### Films with (110) faces that contain silicon compared by surface energy, work function and density of states near the Fermi level

We calculate the surface energy, work function and density of states near the Fermi level of 6 films with (110) faces that contain silicon with PBE, using VASP 6.6.1, and collect the results in the table below.

```
crystal,crystal structure,film,surface energy (J/m²),work function (eV),DOS within 0.2 eV of the Fermi level (states/eV per atom)
Ti3Co2NiSi3(110),Amm2,7.0 Å,2.5,4.14,0.9
HfTiSi2(110),Pmc2_1,9.0 Å,2.1,3.37,0.8
CoMoSi(110),half-Heusler,5.9 Å,2.0,4.70,0.6
W2MoSi6(110),Fmmm,5.9 Å,2.4,4.84,0.5
NiPdSi(110),half-Heusler,3.9 Å,1.3,4.93,0.5
HfSi2(110),Cmcm,10.7 Å,1.8,3.21,0.4
```

We find no clear connection between the surface energy and the work function of these crystals. With 4.93 eV, NiPdSi(110) tops the table in work function, and HfSi2(110) comes last with 3.21 eV.